Each row holds one of 7 crystals of space group P6_222, with its lattice parameter c, maximum zone-centre phonon frequency without LO shift, elastic constant C13 and transverse speed of sound as calculated by PET-OMAD-S in UPET.

<table>
<tr><th>crystal</th><th>c (Å)</th><th>max. phonon at Γ, no LO shift (cm⁻¹)</th><th>C13 (GPa)</th><th>transverse speed of sound (km/s)</th></tr>
<tr><td>VSi2</td><td>6.3198</td><td>422.91</td><td>90</td><td>5.38</td></tr>
<tr><td>CrSi2</td><td>6.3171</td><td>467.03</td><td>122</td><td>5.25</td></tr>
<tr><td>MoSi2</td><td>6.5663</td><td>402.92</td><td>129</td><td>4.57</td></tr>
<tr><td>TaSi2</td><td>6.5516</td><td>395.78</td><td>103</td><td>3.72</td></tr>
<tr><td>WSi2</td><td>6.6079</td><td>408.04</td><td>142</td><td>3.69</td></tr>
<tr><td>SrPt2Si</td><td>7.2135</td><td>467.40</td><td>102</td><td>2.04</td></tr>
<tr><td>MoPb2</td><td>7.4961</td><td>158.29</td><td>84</td><td>1.74</td></tr>
</table>

The table's highest transverse speed of sound belongs to VSi2 (5.38 km/s), its lowest to MoPb2 (1.74 km/s). A higher transverse speed of sound generally goes with a smaller lattice parameter c in this table. VSi2 and CrSi2 run against this tendency: VSi2 has the higher transverse speed of sound (5.38 km/s against 5.25 km/s), yet its lattice parameter c is larger (6.3198 Å against 6.3171 Å). The transverse speed of sound falls steadily as one element moves down its group: CrSi2 5.25 km/s, MoSi2 4.57 km/s, WSi2 3.69 km/s.